# Crystals that contain chlorine: formation energy and density

For 9 crystals that contain chlorine, this entry gives formation energy and density as obtained from PET-OMat-S+D3(BJ) calculations in UPET.

| crystal | structure | formation energy (eV/atom) | density (g/cm³) |
|---|---|---|---|
| ZnSCl | P2_1/m | −0.840 | 3.921 |
| ZnHgCl4 | P-4m2 | −1.070 | 4.263 |
| BiCl3 | P-3 | −1.254 | 3.889 |
| Cs2SnPbCl6 | P4/m | −1.766 | 3.857 |
| CsTlICl | P4mm | −1.518 | 4.573 |
| ZnHgNCl | P3m1 | 0.057 | 6.234 |
| K2PtCl4 | P4/mmm | −1.567 | 3.440 |
| ZnCd2Cl6 | C2/m | −1.335 | 3.884 |
| Ta2Br5Cl3 | Cm | −1.323 | 5.264 |

- A higher density goes, on the whole, with a higher formation energy.
- CsTlICl runs against this tendency: its density of 4.573 g/cm³ is higher than that of BiCl3 (3.889 g/cm³), yet its formation energy, −1.518 eV/atom, is lower than the −1.254 eV/atom of BiCl3.
- Among the 4 crystals that contain zinc, the formation energy averages −0.797 eV/atom. The remaining crystals average −1.486 eV/atom.

Whether each of these crystals can actually be made is not shown by such calculations. Some of them exist only on paper.